### Crystals that contain phosphorus: Poisson's ratio, mean nearest-neighbour distance and shear modulus

What follows is a table of 16 crystals that contain phosphorus together with their Poisson's ratio, mean nearest-neighbour distance and shear modulus. The values are not measured but calculated, using PET-MAD-S 1.6 as implemented in UPET.

| crystal | structure | Poisson's ratio | mean nearest-neighbour distance (Å) | shear modulus (GPa) |
|---|---|---|---|---|
| BaHfBiP | R3m | 0.23 | 2.903 | 36.7 |
| NaCdP | P6_3mc | 0.28 | 2.652 | 16.8 |
| Ca2Cu2AsP | P-6m2 | 0.21 | 2.591 | 49.2 |
| Al3In3Sb4P2 | P3m1 | 0.29 | 2.573 | 25.6 |
| Nb2AsP | P1 | 0.26 | 2.552 | 93.5 |
| Al3In3Sb2AsP3 | Aem2 | 0.27 | 2.501 | 31.7 |
| TaWMo2P4 | Pmm2 | 0.25 | 2.465 | 121.4 |
| Al4As3P | Amm2 | 0.25 | 2.421 | 41.8 |
| Sc3AlGa4P8 | Fmm2 | 0.36 | 2.412 | 23.1 |
| Ga2AsP | R3m | 0.24 | 2.385 | 44.6 |
| Al2AsP | P2_1/m | 0.27 | 2.378 | 38.7 |
| In3P2N | P3m1 | 0.31 | 2.355 | 34.1 |
| Ag4PbP10 | R3m | 0.31 | 2.303 | 25.0 |
| Ga3AsPN | Imm2 | 0.25 | 2.212 | 57.8 |
| Al2GaIn2B3P8 | Pm | 0.24 | 2.175 | 61.1 |
| AlInB2P4 | Amm2 | 0.23 | 2.143 | 67.3 |

The shear modulus and the Poisson's ratio tend to run in opposite directions: where the shear modulus is higher, the Poisson's ratio is mostly lower. A departure from this tendency is seen for Nb2AsP and BaHfBiP. Of the two, Nb2AsP has the higher shear modulus, 93.5 GPa compared with 36.7 GPa, whereas its Poisson's ratio, 0.26, is higher than the 0.23 of BaHfBiP. TaWMo2P4 and Ca2Cu2AsP form another such case. The shear modulus of TaWMo2P4 (121.4 GPa) is higher than that of Ca2Cu2AsP (49.2 GPa), and still the Poisson's ratio of TaWMo2P4 is higher, at 0.25 compared with 0.21. The highest Poisson's ratio in the table belongs to Sc3AlGa4P8 and the lowest to Ca2Cu2AsP, the two values being 0.36 and 0.21.